# Results for point defects in crystals that contain nickel: distance to the site's neighbours and substitution energy

The distance to the site's neighbours and substitution energy reported here for 10 point defects in crystals that contain nickel are calculated values. They were obtained with VASP, using PBEsol.

```
crystal     crystal structure                                                                defect  mean distance to neighbours (Å)  substitution energy (eV)
CdNi3C                  Pm-3m                                            Al-doped, cell of 40 atoms                           2.5665                     −1.53
KNiF3        cubic perovskite                                            In-doped, cell of 30 atoms                           2.0900                     −0.85
CoNiB2                   C2/m                                            Mn-doped, cell of 24 atoms                           2.0902                     −0.60
Ni3Pb2S2                 R-3m                                            In-doped, cell of 28 atoms                           2.7756                     −0.32
ZrZnNi4                 F-43m                                            Hf-doped, cell of 24 atoms                           2.7889                     −0.02
LuNiBi                  I-4m2     Si-doped, −1% biaxial strain in the (001) plane, cell of 24 atoms                           2.5950                      0.06
Ni2Ge                P6_3/mmc                                            In-doped, cell of 36 atoms                           2.5930                      0.84
Al4NiPt3                   R3                                            Zn-doped, cell of 32 atoms                           2.6865                      0.85
Hf6Ni16Ge7              Fm-3m                                            Sn-doped, cell of 29 atoms                           2.4604                      0.99
NiSi3P4                  Fmm2  As-doped, +0.75% biaxial strain in the (110) plane, cell of 32 atoms                           2.3784                      1.50
```

The distance to the site's neighbours ranges from 2.0900 Å for In-doped KNiF3 to 2.7889 Å for Hf-doped ZrZnNi4. No clear relation between the distance to the site's neighbours and the substitution energy is apparent in this table. For Al-doped CdNi3C and In-doped Ni2Ge, nearly identical distances to the site's neighbours (2.5665 Å vs 2.5930 Å) are accompanied by distinctly different substitution energies (−1.53 eV vs 0.84 eV). The defects considered carry no charge, and the pure elements were taken as the reservoirs for exchanged atoms.